I calculated the minimum direct gap, electron affinity and ionisation energy of 10 films that contain nitrogen with RPBE, running GPAW, and set out the values in the table below. The crystal structures used here had previously been relaxed with PBE.

| crystal | crystal structure | film | minimum direct gap (eV) | electron affinity (eV) | ionisation energy (eV) |
|---|---|---|---|---|---|
| Ge15Sb2N18(0001) | – | 8 Å, Sb at the surface | 0.758 | 4.1 | 4.8 |
| AlGaB2N4(11-20) | P3m1 | 7.2 Å | 2.118 | 2.8 | 4.9 |
| Ge15As2N18(0001) | – | 8 Å, As at the surface | 0.971 | 4.3 | 5.2 |
| InN(11-20) | – | 7 Å, In at the surface | 0.686 | 4.6 | 5.2 |
| Al2PN(11-20) | R3m | 6.9 Å | 1.444 | 3.8 | 5.2 |
| Ge15P2N18(0001) | – | 8 Å, P at the surface | 0.971 | 4.5 | 5.4 |
| Si3N4(0001) | P6_3/m | 7.3 Å | 1.791 | 3.7 | 5.5 |
| Ge3N4(0001) | – | 8 Å, N at the surface | 0.689 | 5.0 | 5.6 |
| SiGeN2O(001) | P2_1 | 9.7 Å | 2.832 | 3.7 | 6.3 |
| BN(110) | zinc blende | 6.4 Å | 2.626 | 4.1 | 6.4 |

The minimum direct gap ranges from 0.686 eV for InN(11-20) to 2.832 eV for SiGeN2O(001). By and large, minimum direct gap and electron affinity run against each other in this table. I note an exception in BN(110) and Si3N4(0001). Although BN(110) has a larger minimum direct gap (2.626 eV) than Si3N4(0001) (1.791 eV), its electron affinity of 4.1 eV is larger than the 3.7 eV found for Si3N4(0001).